Calculations with PBE in FLEUR MaX-R8.1 supply the Fermi velocity and density of states near the Fermi level of 17 crystals of space group P4/mmm, and these values make up the table below. The mean atomic mass in the table is not a result of the calculations. It follows directly from the chemical formula.

```
crystal  mean atomic mass (u)  mean Fermi velocity (×10⁵ m/s)  DOS within 0.2 eV of the Fermi level (states/eV per atom)
Fe2CoSi                    50                             2.0                                                       0.84
V2FePd                     66                             2.5                                                       1.07
MnFe3                      56                             2.6                                                       1.12
Mn2CoNi                    57                             2.6                                                       0.75
Zr3Mn                      82                             3.0                                                       1.32
Ti2AlGa                    48                             3.5                                                       0.81
MnNi                       57                             3.5                                                       0.76
NbCoRu2                    88                             3.7                                                       1.15
ZrVC2                      42                             3.9                                                       0.49
W2SiN                     102                             4.2                                                       0.79
Cu3Os                      95                             4.8                                                       0.76
MgHgS2                     72                             5.3                                                       0.22
AlCuPt2                   120                             5.8                                                       0.20
Al2Rh                      52                             7.2                                                       0.42
HfTaC2                     96                             7.9                                                       0.27
HgPt                      198                            10.0                                                       0.28
ZnGaCu2                    66                            11.5                                                       0.25
```

Among these crystals, ZnGaCu2 has the highest Fermi velocity and Fe2CoSi the lowest. A general tendency may be observed here: the higher the Fermi velocity, the lower, as a rule, the density of states near the Fermi level.

One exception is NbCoRu2. Its Fermi velocity of 3.7 ×10⁵ m/s exceeds the 2.6 ×10⁵ m/s of Mn2CoNi, while its density of states near the Fermi level, at 1.15 states/eV per atom, is higher than that of Mn2CoNi, at 0.75 states/eV per atom. The tendency also fails for Zr3Mn compared with Fe2CoSi. The Fermi velocity of Zr3Mn is higher, 3.0 ×10⁵ m/s as opposed to 2.0 ×10⁵ m/s, yet Zr3Mn has the higher density of states near the Fermi level, 1.32 states/eV per atom as against 0.84 states/eV per atom. Averaged over the 3 crystals that contain iron, the Fermi velocity is 2.4 ×10⁵ m/s. For the remaining crystals the mean is 5.5 ×10⁵ m/s.